Each row of the table is one of 8 crystals of three elements. The columns hold shear modulus, maximum zone-centre phonon frequency without LO shift and minimum optical phonon frequency, and these were computed in VASP with PBEsol.

| crystal | structure | shear modulus (GPa) | max. phonon at Γ, no LO shift (cm⁻¹) | min. optical phonon at Γ (cm⁻¹) |
|---|---|---|---|---|
| Li3Cl2F | I4/mmm | 20.9 | 526 | -223.5 |
| CuAsS | Pnma | 31.3 | 366 | 41.6 |
| Al4As3P | Pm | 39.4 | 407 | 68.9 |
| YAl3O6 | R-3 | 98.0 | 690 | 152.0 |
| FeCoPt2 | Pmmm | 108.4 | 238 | 85.5 |
| TiAl2Ru3 | P-3m1 | 112.6 | 352 | 176.5 |
| NbMoSi4 | C2/m | 155.7 | 395 | 196.1 |
| Ta2NbN3 | Amm2 | 247.9 | 591 | 149.6 |

Sorting the rows by minimum optical phonon frequency reveals a pattern. Crystals whose minimum optical phonon frequency is higher tend to have a shear modulus that is higher, though not in every case. The tendency does not hold everywhere. Take TiAl2Ru3 and Ta2NbN3. The minimum optical phonon frequency of TiAl2Ru3 is 176.5 cm⁻¹ and that of Ta2NbN3 is 149.6 cm⁻¹, so TiAl2Ru3 has the higher minimum optical phonon frequency. Even so, the shear modulus of TiAl2Ru3 is lower than that of Ta2NbN3, 112.6 GPa compared with 247.9 GPa.

YAl3O6 has a minimum optical phonon frequency of 152.0 cm⁻¹ and Ta2NbN3 one of 149.6 cm⁻¹, so the two are nearly equal in this respect. Their shear modulus tells a different story: 98.0 GPa for YAl3O6, 247.9 GPa for Ta2NbN3. The shear modulus is highest for Ta2NbN3 (247.9 GPa) and lowest for Li3Cl2F (20.9 GPa). In this table, a negative phonon frequency stands for an imaginary one. An imaginary frequency means the structure is not stable in this form.